Calculated elastic constant C44 and volume per atom for crystals that contain platinum

The table below lists the elastic constant C44 and volume per atom of 16 crystals that contain platinum, all calculated with EAM in LAMMPS.

```
crystal,C44 (GPa),volume per atom (Å³)
Cu3AgPt2 (P3m1),38.4,13.45
Co2Ni2Pt (R3m),56.5,11.79
TiPt4Mo (F-43m),60.4,16.09
AlNiCuPt (F-43m),75.7,12.68
Fe6AgPt (P4/mmm),75.8,12.77
Cu3Pt2 (I4/mmm),82.8,12.92
Fe2NiPt (P4/mmm),85.3,11.75
Fe6Pd5Pt (P4/mmm),86.2,13.26
Fe5Pd4Pt (P4/mmm),86.4,13.24
NiCu2Pt (P4/mmm),87.4,11.69
Fe2NiPt (I4/mmm),88.7,11.78
CoNi2Pt3 (P4/mmm),89.8,12.70
Fe6Ni5Pt (P4/mmm),100.5,11.55
FeCoNiPt (P4mm),103.1,11.85
Ni3Pt (Cu3Au type),103.9,11.45
FeCo2Ni4Pt (P-4m2),110.1,11.29
```

If we sort by elastic constant C44, FeCo2Ni4Pt comes out on top with 110.1 GPa and Cu3AgPt2 ends up last with 38.4 GPa. As a rule, a higher elastic constant C44 tends to come with a smaller volume per atom in this table, though not in every case. A departure from this is found for Fe6Pd5Pt and Co2Ni2Pt. Although the elastic constant C44 of Fe6Pd5Pt is higher (86.2 GPa versus 56.5 GPa), its volume per atom is larger (13.26 Å³ versus 11.79 Å³). Among the crystals, 10 contain nickel. Their elastic constant C44 averages 90.1 GPa, and that of the other crystals averages 71.7 GPa.